## Crystals that contain gallium compared by volume per atom and maximum zone-centre phonon frequency without LO shift

Calculations with WC in SIESTA provided the volume per atom and maximum zone-centre phonon frequency without LO shift of 10 crystals that contain gallium, which are summarized in the table below. Unlike the other columns, the mean atomic mass is taken from the formula and not from the calculations.

| crystal | volume per atom (Å³) | max. phonon at Γ, no LO shift (cm⁻¹) | mean atomic mass (u) |
|---|---|---|---|
| GaInSb2 (P3m1) | 32.14 | 208.2 | 107.0 |
| GaInSbAs (Pmm2) | 28.94 | 226.4 | 95.3 |
| GaN (wurtzite) | 11.55 | 677.7 | 41.9 |
| GaInAsP (Pmm2) | 24.47 | 320.6 | 72.6 |
| GaCuO2 (P6_3/mmc) | 11.08 | 755.0 | 41.3 |
| AlGaIn2O6 (P-6m2) | 11.39 | 724.8 | 42.2 |
| GaCuS2 (P3m1) | 16.92 | 391.4 | 49.3 |
| MgGa2As2 (R-3m) | 21.62 | 273.6 | 62.7 |
| AgGaS2 (I-42d) | 21.34 | 354.7 | 60.4 |
| GaIn2N3 (Immm) | 11.82 | 532.5 | 56.9 |

When the crystals are compared pairwise, the one with the larger volume per atom mostly has the lower maximum zone-centre phonon frequency without LO shift. Not every pair follows the rule. For GaInAsP the volume per atom is 24.47 Å³ and for MgGa2As2 it is 21.62 Å³, yet the maximum zone-centre phonon frequency without LO shift of GaInAsP (320.6 cm⁻¹) is higher than that of MgGa2As2 (273.6 cm⁻¹).